Crystals that contain potassium: mean nearest-neighbour distance, band gap and density

Each of the 8 crystals that contain potassium in the table was calculated with PBE+D3(BJ) in the unnamed plane-wave code, and the rows give the resulting mean nearest-neighbour distance, band gap and density.

```
crystal   structure  mean nearest-neighbour distance (Å)  band gap (eV)  density (g/cm³)
K2SiPbO4       Pmmm                                2.115            0.0             5.20
KNbO3          P4mm                                2.098            1.6             4.58
KYI2F2          R3m                                2.636            0.5             4.28
KAlTe2         Amm2                                2.837            0.0             4.27
K2AuF5         Cmcm                                2.153            0.8             3.37
KF        rock salt                                2.673            6.2             2.52
KP3          I4/mcm                                2.476            0.0             1.21
KC3          I4/mcm                                2.024            0.0             1.09
```

A mean band gap of 2.5 eV is found for the 3 crystals that contain fluorine, compared with 0.3 eV for all others. In these data the density does not follow the band gap in any evident way.